## Survey of minimum direct gap and mean nearest-neighbour distance across crystals of space group Pm

This table gives the minimum direct gap and mean nearest-neighbour distance of 9 crystals of space group Pm. The values are results of calculations with GFN1-xTB in tblite 0.8.0. The mean atomic mass is not a result of the calculations. It follows directly from the formula.

| crystal | minimum direct gap (eV) | mean atomic mass (u) | mean nearest-neighbour distance (Å) |
|---|---|---|---|
| ZrHfSi4N8 | 1.49 | 35.29 | 1.788 |
| HfSi5N8 | 1.83 | 30.78 | 1.772 |
| Si5PbN8 | 2.15 | 32.83 | 1.781 |
| W2Mo2Se7S | 1.38 | 95.37 | 2.519 |
| Si5Ge3 | 0.16 | 44.79 | 2.440 |
| W2Mo2TeSe7 | 1.16 | 103.33 | 2.560 |
| Si3Ge | 0.36 | 39.22 | 2.431 |
| W4SeS7 | 1.90 | 86.56 | 2.424 |
| Si5SnC6 | 1.85 | 27.60 | 1.925 |

The mean nearest-neighbour distance and the mean atomic mass tend to rise together. Where the mean nearest-neighbour distance is larger, the mean atomic mass is mostly higher too. Not every pair follows this. Si5SnC6 has a mean nearest-neighbour distance of 1.925 Å, and Si5PbN8 one of 1.781 Å. The mean atomic mass of Si5SnC6 is lower, however, at 27.60 u compared with 32.83 u. At the top of the range lies W2Mo2TeSe7, with a mean nearest-neighbour distance of 2.560 Å. At the bottom lies HfSi5N8, with 1.772 Å. A caution is in order. Calculations like these do not establish that each crystal can be made, and some exist only on paper.